The table below listed the volume per atom and formation energy of 10 crystals of space group Imma, all calculated with PBEsol in VASP 6.6.1.

```
crystal   volume per atom (Å³)  formation energy (eV/atom)
Pb2TeS                    28.6                      -0.256
GaInAs2                   20.7                      -0.029
MgZnPd                    15.9                      -0.529
MgZnPt                    15.9                      -0.627
AlCoGe                    14.4                      -0.309
MgZnNi                    14.0                      -0.274
Hf2CN                     11.8                      -1.568
CdTiO3                    11.0                      -2.326
CdAl2O4                   10.6                      -2.354
LiTiCrO4                  10.0                      -2.590
```

The largest volume per atom in the table belonged to Pb2TeS, at 28.6 Å³, while LiTiCrO4 had the smallest volume per atom, at 10.0 Å³. The table showed a tendency for the formation energy to be higher in crystals whose volume per atom was larger.

For MgZnPt compared with MgZnNi, the tendency was reversed. The volume per atom was 15.9 Å³ against 14.0 Å³, while the formation energy was -0.627 eV/atom against -0.274 eV/atom, so MgZnPt had the larger volume per atom and still the lower formation energy. Taking only the 3 crystals that contain oxygen, we obtained a mean volume per atom of 10.5 Å³, compared with 17.3 Å³ for all others.